Here 12 films with (010) faces are compared by their surface energy and mean nearest-neighbour distance, each value calculated with MACE-MPA-0 as implemented in MACE 0.3.16.

| crystal | crystal structure | film | surface energy (J/m²) | mean nearest-neighbour distance (Å) |
|---|---|---|---|---|
| CuSe2(010) | Pnnm | 12.5 Å | 0.096 | 2.4157 |
| Ag2W3(010) | Fmmm | 6.7 Å | 1.910 | 2.7543 |
| TaWMo2(010) | Cmm2 | 6.8 Å | 2.900 | 2.7302 |
| SiGeO4(010) | P2_1/c | 4.4 Å | 0.883 | 1.7521 |
| SiO2(010) | Cc | 8.8 Å | 1.670 | 1.5828 |
| HfO2(010) | P2_1/c | 7.7 Å | 2.411 | 2.0217 |
| ZrHf3O8(010) | Cmmm | 3.5 Å | 1.584 | 2.0480 |
| Fe3CoNiPt(010) | Amm2 | 7.4 Å | 2.198 | 2.5063 |
| FeCo(010) | Cmmm | 4.0 Å | 2.187 | 2.4126 |
| Ba3IrO6(010) | C2/m | 6.0 Å | 0.500 | 2.1428 |
| CuPtSn2(010) | Pnnm | 7.1 Å | 0.704 | 2.6572 |
| AlGa4As5(010) | Cm | 6.0 Å | 0.598 | 2.4535 |

At the top of the range stands Ag2W3(010), with a mean nearest-neighbour distance of 2.7543 Å. At the bottom stands SiO2(010), with 1.5828 Å. For this set, knowing mean nearest-neighbour distance tells us little about surface energy. Both FeCo(010) and AlGa4As5(010) have close values of mean nearest-neighbour distance (2.4126 Å and 2.4535 Å), yet FeCo(010) has a surface energy of 2.187 J/m² and AlGa4As5(010) one of 0.598 J/m².